The volume per atom and density of crystals of space group P-4m2 that contain antimony, as calculated

Below, the volume per atom and density are listed for 8 crystals of space group P-4m2 that contain antimony. These values were obtained from calculations with PBE in VASP 6.6.1.

| crystal | volume per atom (Å³) | density (g/cm³) |
|---|---|---|
| Al5InSb6 | 31.20 | 4.348 |
| BeGeSb2 | 26.45 | 5.103 |
| ZnGeSb2 | 29.58 | 5.355 |
| Ga3BSb4 | 26.81 | 5.474 |
| Ga3BSb2 | 23.19 | 5.532 |
| AlB5Sb6 | 20.17 | 5.568 |
| Zn2SbO3 | 14.03 | 5.928 |
| Ti2CdSb3 | 21.96 | 7.227 |

The volume per atom and the density broadly run in opposite directions: the crystals with a larger volume per atom mostly have a lower density. This does not hold for ZnGeSb2 and BeGeSb2. The volume per atom of ZnGeSb2 is larger (29.58 Å³ against 26.45 Å³), but its density is higher, at 5.355 g/cm³ against 5.103 g/cm³. The larger volume per atom of ZnGeSb2 would by itself give a lower density. It is outweighed, however, by a mean atomic mass of 95.4 u, against 81.3 u for BeGeSb2, and since density is mean atomic mass divided by volume per atom, ZnGeSb2 ends up the denser of the two.